The table below lists the bulk modulus, density of states near the Fermi level and elastic constant C44 of 12 crystals that contain arsenic, calculated with r2SCAN in the unnamed plane-wave code.

| crystal | bulk modulus (GPa) | DOS within 0.2 eV of the Fermi level (states/eV per atom) | C44 (GPa) |
|---|---|---|---|
| Ca3GeAs (Pm-3m) | 35 | 0.89 | 14.3 |
| In2SbAs (P-4m2) | 49 | 0.40 | 31.7 |
| GaIn2SbAs2 (P3m1) | 55 | 0.06 | 26.3 |
| Mg2AsH (P4/mmm) | 65 | 0.03 | 27.4 |
| Li5HfAs2N (P4/mmm) | 68 | 0.07 | 41.7 |
| SnAs (rock salt) | 73 | 0.30 | 25.9 |
| Li5MoAs2N (P4/mmm) | 76 | 0.35 | 57.1 |
| Ga2InAs2N (P3m1) | 77 | 0.12 | 33.8 |
| In2AsP (R-3m) | 78 | 0.51 | 45.7 |
| HfTiAsC (P4/mmm) | 162 | 0.40 | 81.1 |
| MoSiAs (P4/nmm) | 168 | 0.53 | 90.5 |
| Mo2AsP (P-6m2) | 212 | 0.41 | 165.7 |

Among these crystals, Mo2AsP shows the highest elastic constant C44 (165.7 GPa), while Ca3GeAs shows the lowest (14.3 GPa). In most cases, a crystal with a higher bulk modulus than another also has the higher elastic constant C44 of the two. Compared with In2SbAs, SnAs has a higher bulk modulus (73 GPa versus 49 GPa) but a lower elastic constant C44 (25.9 GPa versus 31.7 GPa), contrary to the general pattern.

It remains open, from calculations like these, whether each crystal can be made. Some of them exist only on paper.